## Calculated values: minimum direct gap, electron affinity and ionisation energy of films that contain oxygen

Listed below are the minimum direct gap, electron affinity and ionisation energy of 11 films that contain oxygen. All values were calculated with r2SCAN in VASP 6.6.1. The calculations use structures previously relaxed with PBE.

```json
[
  {"crystal": "GeSnO4(001)", "crystal structure": "P2/c", "film": "7.6 Å", "minimum direct gap (eV)": 1.2, "electron affinity (eV)": 6.5, "ionisation energy (eV)": 7.7},
  {"crystal": "SnO2(001)", "crystal structure": "Pbcn", "film": "7.9 Å", "minimum direct gap (eV)": 1.0, "electron affinity (eV)": 6.6, "ionisation energy (eV)": 7.6},
  {"crystal": "TaAlO4(001)", "crystal structure": "C2/m", "film": "6.2 Å", "minimum direct gap (eV)": 4.8, "electron affinity (eV)": 2.4, "ionisation energy (eV)": 7.1},
  {"crystal": "LaVO4(100)", "crystal structure": "I4_1/amd", "film": "3.8 Å", "minimum direct gap (eV)": 3.9, "electron affinity (eV)": 3.3, "ionisation energy (eV)": 7.1},
  {"crystal": "MgGeO3(001)", "crystal structure": "C2/c", "film": "10.3 Å", "minimum direct gap (eV)": 2.6, "electron affinity (eV)": 4.4, "ionisation energy (eV)": 7.0},
  {"crystal": "Al4GeO8(001)", "crystal structure": "C2/m", "film": "22.8 Å", "minimum direct gap (eV)": 2.5, "electron affinity (eV)": 4.4, "ionisation energy (eV)": 6.9},
  {"crystal": "TiO2(110)", "crystal structure": "I4_1/amd", "film": "6.7 Å", "minimum direct gap (eV)": 2.6, "electron affinity (eV)": 4.3, "ionisation energy (eV)": 6.8},
  {"crystal": "Ta2O5(010)", "crystal structure": "Cmmm", "film": "13.1 Å", "minimum direct gap (eV)": 2.3, "electron affinity (eV)": 4.6, "ionisation energy (eV)": 5.9},
  {"crystal": "NaLaSeO(11-20)", "crystal structure": "R3m", "film": "8.0 Å", "minimum direct gap (eV)": 2.9, "electron affinity (eV)": 2.0, "ionisation energy (eV)": 4.8},
  {"crystal": "Y2O3(0001)", "crystal structure": "R-3c", "film": "5.1 Å", "minimum direct gap (eV)": 3.0, "electron affinity (eV)": 0.9, "ionisation energy (eV)": 3.5},
  {"crystal": "RbAlO2(100)", "crystal structure": "Pna2_1", "film": "8.5 Å", "minimum direct gap (eV)": 2.9, "electron affinity (eV)": 0.3, "ionisation energy (eV)": 3.3}
]
```

Among these crystals, TaAlO4(001) has the largest minimum direct gap, at 4.8 eV, and SnO2(001) the smallest minimum direct gap, at 1.0 eV. Crystals with a larger electron affinity tend to have a smaller minimum direct gap. Against this tendency, TaAlO4(001) has a larger electron affinity than RbAlO2(100) (2.4 eV and 0.3 eV) and still a larger minimum direct gap (4.8 eV and 2.9 eV). LaVO4(100) is a further exception: its electron affinity is larger than that of NaLaSeO(11-20) (3.3 eV vs. 2.0 eV), yet its minimum direct gap is larger than that of NaLaSeO(11-20) (3.9 eV vs. 2.9 eV). The mean minimum direct gap is 3.4 eV for the 3 crystals that contain aluminium and 2.4 eV for the others.